The Poisson's ratio and estimated Vickers hardness listed here for 11 crystals of two elements are calculated values (PET-MAD-S 1.6, UPET).

```
crystal    structure  Poisson's ratio  estimated Vickers hardness (GPa)
Si5C7             C2            0.178                              29.2
GaP             Pa-3            0.191                               9.1
Si7C           I-42m            0.225                              10.9
GaP             R-3m            0.231                               7.7
Si7C           P-43m            0.240                              10.1
SiGe     zinc blende            0.247                               7.2
Si3Sn           C2/m            0.252                               6.5
Si11Sn5           Pm            0.263                               5.7
Ge3Sn          P-4m2            0.275                               4.3
SiSn7          P-43m            0.295                               3.0
InP         wurtzite            0.302                               4.5
```

Crystals with a higher estimated Vickers hardness tend to have a lower Poisson's ratio. The tendency fails for Si7C (I-42m) compared with GaP (Pa-3). Its estimated Vickers hardness is higher (10.9 GPa against 9.1 GPa), but its Poisson's ratio is higher (0.225 against 0.191).

InP has the highest Poisson's ratio in the table (0.302), and Si5C7 has the lowest Poisson's ratio (0.178). Crystals that contain carbon (3 in the table) average 0.214 in Poisson's ratio, while the others average 0.257.